For each of 11 crystals that contain chromium the table gives net spin moment per atom, volume per atom and formation energy from PBE+U calculations run in VASP.

| crystal | structure | net moment per atom (μB) | volume per atom (Å³) | formation energy (eV/atom) |
|---|---|---|---|---|
| Cr2Fe2Bi2O9 | P2_1/c | 0.00 | 14.00 | −1.91 |
| Li2CrO2F | C2/m | 0.00 | 8.96 | −2.67 |
| Li2Ti2CrO7 | P2_1/m | 0.17 | 10.99 | −2.83 |
| BaCr2O4 | Pmn2_1 | 0.00 | 14.05 | −2.63 |
| LiCr3Ag4O8 | R-3m | 0.47 | 11.67 | −1.37 |
| K2Ta5CrO15 | Cmmm | 0.13 | 13.38 | −3.06 |
| Cr4Co3AgO12 | Im-3 | 0.20 | 10.10 | −1.65 |
| KCrSbO4 | R-3 | 0.43 | 17.04 | −1.98 |
| Li5CrAg3O6 | P6_3cm | 0.13 | 11.84 | −1.57 |
| Rb2KCrF6 | Fm-3m | 0.30 | 18.25 | −3.12 |
| Na2Li2CrO4 | Cmcm | 0.22 | 11.89 | −2.02 |

Here the net spin moment per atom gives no clear indication of the formation energy.